### Table of density of states near the Fermi level and Fermi velocity for crystals with the Heusler structure

Calculations with LDA in ABINIT 10.8.3 gave the density of states near the Fermi level and Fermi velocity of 14 crystals with the Heusler structure. The table shows the results. All structures were first relaxed with PBEsol. The calculations here used those structures. The mean atomic mass is not a calculated result. It follows from the formula.

```
crystal  DOS within 0.2 eV of the Fermi level (states/eV per atom)  mean Fermi velocity (×10⁵ m/s)  mean atomic mass (u)
Co2NiSi                                                      1.414                           1.687                  51.2
TaWMo2                                                       0.462                           7.286                 139.2
MgZn2Ag                                                      0.244                          12.679                  65.7
Zr2ZnPd                                                      1.374                           2.770                  88.6
LiIn2Pd                                                      0.266                          10.342                  85.8
TaNb2W                                                       1.020                           6.312                 137.7
Sc2ZnPd                                                      0.653                           4.376                  65.4
TaCu2W                                                       1.130                           2.930                 123.0
Zn2CdAg                                                      0.189                          15.140                  87.8
MnCo2Si                                                      0.359                           4.499                  50.2
Hf2ZnPd                                                      1.244                           3.094                 132.2
LiIn2Rh                                                      0.368                           9.023                  84.9
LiIn2Pt                                                      0.255                          10.725                 107.9
Ti2TaW                                                       1.766                           4.064                 115.1
```

In this table, the density of states near the Fermi level of Ti2TaW is the highest, at 1.766 states/eV per atom. That of Zn2CdAg is the lowest, at 0.189 states/eV per atom. The density of states near the Fermi level tends to fall as the Fermi velocity rises. When the Fermi velocity is higher, the density of states near the Fermi level is mostly lower. An exception is TaWMo2. Its Fermi velocity of 7.286 ×10⁵ m/s is higher than the 4.499 ×10⁵ m/s of MnCo2Si. Its density of states near the Fermi level of 0.462 states/eV per atom is higher than the 0.359 states/eV per atom of MnCo2Si.